**Computed formation energy, density of states near the Fermi level and mean nearest-neighbour distance across crystals that contain zirconium**

Here are 11 crystals that contain zirconium with their formation energy, density of states near the Fermi level and mean nearest-neighbour distance, all calculated with TPSS in VASP.

```
crystal,structure,formation energy (eV/atom),DOS within 0.2 eV of the Fermi level (states/eV per atom),mean nearest-neighbour distance (Å)
Zr2HfN3,P-3m1,-1.863,0.310,2.2690
ZrHfN2,P-6m2,-1.822,0.268,2.2754
Zr2NbN3,P-3m1,-1.558,0.381,2.2643
ZrHf3N2,Amm2,-1.316,0.428,2.2306
ZrHfMo2N4,P4/mmm,-0.989,0.647,2.2123
ZrAl3,I4/mmm,-0.505,0.267,2.8272
ZrHfB2,P4/mmm,-0.429,0.570,2.4280
ZrRuN2,P-6m2,-0.224,0.688,2.2260
Zr2Cd,I4/mmm,-0.132,0.872,3.0692
ZrAlC2,P4/mmm,-0.129,0.610,2.2342
ZrTa,P4/mmm,0.217,1.515,2.9034
```

Crystals with a higher density of states near the Fermi level mostly have a higher formation energy as well, though not without exception. Against this tendency, Zr2NbN3 has a higher density of states near the Fermi level than ZrAl3 (0.381 states/eV per atom against 0.267 states/eV per atom) and yet a lower formation energy (-1.558 eV/atom against -0.505 eV/atom). The density of states near the Fermi level is highest for ZrTa, at 1.515 states/eV per atom, and lowest for ZrAl3, at 0.267 states/eV per atom. Compare ZrHfN2 and ZrAl3. Their density of states near the Fermi level is nearly equal, 0.268 states/eV per atom against 0.267 states/eV per atom, yet the formation energy is -1.822 eV/atom for the one and -0.505 eV/atom for the other.